# On the formation energy, static permittivity and electronic permittivity of crystals of space group F-43m

In the table that follows, 10 crystals of space group F-43m are listed together with their formation energy, static permittivity and electronic permittivity. These values were not measured but calculated, with PBEsol in VASP 6.6.1.

<table>
<tr><th>crystal</th><th>formation energy (eV/atom)</th><th>static relative permittivity</th><th>electronic relative permittivity</th></tr>
<tr><td>Si7SnC8</td><td>−0.079</td><td>11</td><td>7.572</td></tr>
<tr><td>BaMgFeH6</td><td>−0.319</td><td>79</td><td>6.015</td></tr>
<tr><td>Si5SnN8</td><td>−0.907</td><td>14</td><td>5.745</td></tr>
<tr><td>BaSrNbAlO6</td><td>−3.120</td><td>27</td><td>4.795</td></tr>
<tr><td>MgAl4HgO8</td><td>−2.661</td><td>10</td><td>3.735</td></tr>
<tr><td>CsRbPdCl6</td><td>−1.267</td><td>6</td><td>3.621</td></tr>
<tr><td>Li6PIO5</td><td>−2.176</td><td>8</td><td>3.175</td></tr>
<tr><td>RbKNiF6</td><td>−2.228</td><td>6</td><td>2.373</td></tr>
<tr><td>HfGeO4</td><td>−2.518</td><td>4</td><td>2.298</td></tr>
<tr><td>CsKSiF6</td><td>−3.185</td><td>9</td><td>1.970</td></tr>
</table>

Where the electronic permittivity was higher, the formation energy was mostly higher too. An exception was found in BaSrNbAlO6 and Li6PIO5. Although the electronic permittivity was higher for BaSrNbAlO6 (4.795) than for Li6PIO5 (3.175), the formation energy of BaSrNbAlO6 was lower: −3.120 eV/atom against −2.176 eV/atom. Among the crystals of the table, Si7SnC8 had the highest formation energy, at −0.079 eV/atom, and CsKSiF6 the lowest, at −3.185 eV/atom.